Crystals that contain oxygen: calculated electronic permittivity, birefringence and band gap

Using the unnamed code with PBEsol, we calculated the electronic permittivity, birefringence and band gap of 9 crystals that contain oxygen, and the results are collected in the table. Prior to these calculations, PBE was used to relax the structures. The mean atomic mass needs no calculation beyond the formula itself.

```
crystal	electronic relative permittivity	birefringence, extraordinary less ordinary index	band gap (eV)	mean atomic mass (u)
CaSb2O6 (P-31m)	3.7	-0.2159	2.646	42
SrSb2O6 (P-31m)	3.6	-0.2090	2.731	47
PbZrO3 (P4mm)	6.1	-0.0751	2.143	69
ZrTiPb2O6 (I4mm)	6.5	-0.0747	2.251	65
Ba3CaNb2O9 (P-3m1)	4.8	-0.0582	2.804	52
PbSb2O6 (P-31m)	4.6	-0.0579	1.915	61
Ba3MgNb2O9 (P-3m1)	4.9	-0.0410	2.794	51
Ba3Nb2ZnO9 (P-3m1)	5.2	-0.0306	2.879	54
ZrSiO4 (I4_1/amd)	4.2	0.0586	4.536	31
```

At 6.5, the electronic permittivity of ZrTiPb2O6 is the highest listed. SrSb2O6 sits at the other end with 3.6. Sorting by electronic permittivity shows a tendency: the higher the electronic permittivity, the higher the mean atomic mass, with some departures.

For Ba3MgNb2O9 (electronic permittivity 4.9, mean atomic mass 51 u) and PbSb2O6 (electronic permittivity 4.6, mean atomic mass 61 u), the tendency fails: the higher electronic permittivity belongs to Ba3MgNb2O9, yet its mean atomic mass is lower. The comparison of ZrSiO4 with SrSb2O6 runs against the tendency too: electronic permittivity is 4.2 for ZrSiO4 and 3.6 for SrSb2O6, so ZrSiO4 has the higher electronic permittivity, but mean atomic mass is 31 u for ZrSiO4 and 47 u for SrSb2O6, which makes it lower for ZrSiO4. Mean electronic permittivity: 5.7 for the 3 crystals that contain lead, 4.4 for the others.

As a rule, band gaps from PBEsol fall below measured values.